### Lattice parameter c, static permittivity and electronic permittivity for a set of crystals of space group P4_2/mnm that contain oxygen

We calculate the lattice parameter c, static permittivity and electronic permittivity of 6 crystals of space group P4_2/mnm that contain oxygen. We use LDA and run the calculations in VASP. The table below shows the results.

| crystal | c (Å) | static relative permittivity | electronic relative permittivity |
|---|---|---|---|
| MgO | 3.2455 | 5.5 | 2.905 |
| BeO | 2.6664 | 6.7 | 3.018 |
| SiO2 | 2.6731 | 10.1 | 3.421 |
| GeO2 | 2.8724 | 12.9 | 4.271 |
| HfO2 | 3.1803 | 25.1 | 4.757 |
| TiO2 | 2.9230 | 179.2 | 8.026 |

The static permittivity of TiO2 is 179.2. This is the highest value here. The lowest value belongs to MgO, at 5.5. Every step up in static permittivity is also a step up in electronic permittivity. The two orders agree for all crystals.